# Calculated effective electron mass and shear modulus for crystals that contain iridium

Let's look at 8 crystals that contain iridium. We use VASP with PBEsol to calculate their effective electron mass and shear modulus, and the table sums them up.

| crystal | electron mass (mₑ) | shear modulus (GPa) |
|---|---|---|
| MgZrInIr (F-43m) | 1.06 | 53 |
| MgTiGaIr (F-43m) | 0.90 | 61 |
| MgZrAlIr (F-43m) | 1.21 | 65 |
| ZrIrSb (half-Heusler) | 0.40 | 75 |
| MgZrTlIr (F-43m) | 1.07 | 35 |
| TaIrGe (half-Heusler) | 0.27 | 82 |
| KIrS2 (P-3m1) | 0.43 | 42 |
| HfIrSb (half-Heusler) | 0.21 | 77 |

If we scan the shear modulus column, TaIrGe comes out on top and MgZrTlIr ends up at the bottom. The table shows a clear tendency. Crystals whose shear modulus is higher mostly have an effective electron mass that is smaller.

MgZrAlIr breaks this: its shear modulus is 65 GPa against 42 GPa for KIrS2, so it has the higher shear modulus, yet its effective electron mass of 1.21 mₑ is larger than the 0.43 mₑ of KIrS2. If we split the table, the 4 crystals that contain magnesium average 54 GPa in shear modulus, while the rest average 69 GPa.